## A table of formation energy and band gap for crystals of space group I4/mmm

Here we look at 10 crystals of space group I4/mmm. Their formation energy and band gap, as listed below, are results of calculations with MS1, performed in VASP 6.6.1.

| crystal | formation energy (eV/atom) | band gap (eV) |
|---|---|---|
| ZrCo2Si2 | -0.75 | 0.00 |
| Ba4ZrHfTi2O12 | -3.38 | 2.27 |
| Ba3Tl2O6 | -1.85 | 0.00 |
| VCo2Si2 | -0.26 | 0.00 |
| ZrPb2O4 | -2.02 | 2.05 |
| Ca2ZrO4 | -3.20 | 3.56 |
| TiCo2Si2 | -0.55 | 0.00 |
| Ba3Ga2O6 | -2.42 | 1.26 |
| Ba2ZrO4 | -3.26 | 3.54 |
| Ba3In2O6 | -2.28 | 1.13 |

Broadly speaking, the band gap decreases as the formation energy increases in this set, so that a higher formation energy generally means a smaller band gap. Not every crystal fits this picture. For Ca2ZrO4 the formation energy is -3.20 eV/atom, which is higher than the -3.38 eV/atom of Ba4ZrHfTi2O12, but for Ba4ZrHfTi2O12 the band gap is 2.27 eV, and that of Ca2ZrO4, 3.56 eV, is larger. In the series Ba3Ga2O6 1.26 eV, Ba3In2O6 1.13 eV, Ba3Tl2O6 0.00 eV, a single element is replaced by the next one down its group, and each replacement lowers the band gap. It is useful to divide the table into two groups. For the 7 crystals that contain oxygen, the mean band gap is 1.97 eV. For the other crystals it is 0.00 eV.